The table below lists the electron affinity, ionisation energy and band gap of 13 sheets that contain antimony. All values were calculated with LDA in GPAW. The atomic positions and cell shapes were taken from earlier relaxations carried out with r2SCAN+D3(BJ).

| crystal | form | electron affinity (eV) | ionisation energy (eV) | band gap (eV) |
|---|---|---|---|---|
| BiSb5Te9 | 2 layers | 4.42 | 4.9 | 0.468 |
| Sb4Te5Se | single layer | 4.40 | 5.0 | 0.579 |
| Bi2Sb4Te9 | single layer | 4.39 | 5.1 | 0.727 |
| BiSbTe2Se | single layer | 4.49 | 5.2 | 0.722 |
| Sb2TeSe2 | turned 180°, Se over Te | 4.74 | 5.2 | 0.504 |
| BiSbTe3 | single layer | 4.66 | 5.4 | 0.735 |
| Bi3SbTe3Se3 | single layer | 4.71 | 5.5 | 0.783 |
| BiSb3Se6 | 2 layers | 5.32 | 5.6 | 0.303 |
| BiSbS2I2 | 2 layers | 4.18 | 5.7 | 1.495 |
| BiSbSe3 | single layer | 5.29 | 5.9 | 0.562 |
| SbAsI6 | single layer | 3.99 | 6.0 | 2.011 |
| SbI3 | 2 layers | 3.99 | 6.0 | 2.048 |
| YSbI6 | 2 layers | 3.63 | 6.2 | 2.598 |

The table shows a tendency for the electron affinity to decrease as the band gap increases, such that crystals with a larger band gap mostly have a smaller electron affinity. One deviation concerns Bi3SbTe3Se3 and Sb4Te5Se. The band gap is larger for Bi3SbTe3Se3, at 0.783 eV against 0.579 eV, but the electron affinity of Bi3SbTe3Se3, 4.71 eV, is larger than that of Sb4Te5Se, 4.40 eV. A further exception is found for BiSbTe3 and BiSb5Te9: BiSbTe3 has the larger band gap of the two (0.735 eV against 0.468 eV), yet its electron affinity of 4.66 eV is larger than that of BiSb5Te9 (4.42 eV). Among the crystals in the table, YSbI6 has the largest band gap, at 2.598 eV, and BiSb3Se6 has the smallest band gap, at 0.303 eV. On average, the band gap is 2.038 eV for the 4 crystals that contain iodine and 0.598 eV for the others.